Below you find the formation energy and mean nearest-neighbour distance of 15 crystals of three elements. None of these values were measured. They were calculated with r2SCAN in the unnamed code. The mean atomic mass is not a calculated result. It follows directly from the chemical formula.

```
crystal,mean atomic mass (u),formation energy (eV/atom),mean nearest-neighbour distance (Å)
Sc2TiN3 (P-3m1),30.0,-2.1195,2.1813
Al3Cu2Rh (P4/mmm),51.8,-0.5343,2.5638
MgGa2O4 (R3m),32.5,-2.3600,1.9307
Li2CO3 (P6_3/mmc),12.3,-1.8842,1.6054
Sc2CuO4 (I4/mmm),31.1,-2.7885,2.0023
CdBiO3 (R3),73.9,-1.1504,2.1737
W7MoN8 (Imm2),93.4,-0.2983,2.1553
TiPd2Sn (Heusler),94.9,-0.6163,2.7792
Na2CO3 (P6_3/mmc),17.7,-1.8684,1.6782
MoSi3C4 (P3m1),28.5,-0.0586,1.9029
TaSi3C4 (P3m1),39.2,-0.1556,1.9192
NiPd2Sn4 (Cm),106.6,-0.3333,2.6888
HfSiO4 (F-43m),45.1,-3.2290,1.6707
ZrTi2N (Cmmm),50.2,-1.1195,2.1191
SrTiO3 (I4/mcm),36.7,-3.4589,2.0989
```

- Let us start with the mean nearest-neighbour distance. TiPd2Sn has the largest mean nearest-neighbour distance in the table, at 2.7792 Å. Li2CO3 has the smallest, at 1.6054 Å.
- The mean nearest-neighbour distance and the mean atomic mass tend to move together. Where the mean nearest-neighbour distance is larger, the mean atomic mass is usually higher too. A few crystals may not follow this.
- Take Sc2TiN3 and HfSiO4 as a counterexample. Their mean nearest-neighbour distance values are 2.1813 Å and 1.6707 Å. Their mean atomic mass values are 30.0 u and 45.1 u. So Sc2TiN3 has the larger mean nearest-neighbour distance, but its mean atomic mass is lower.
- Look at Sc2TiN3 and W7MoN8. They nearly share the same mean nearest-neighbour distance: 2.1813 Å against 2.1553 Å. But the mean atomic mass of Sc2TiN3 is 30.0 u, while that of W7MoN8 is 93.4 u.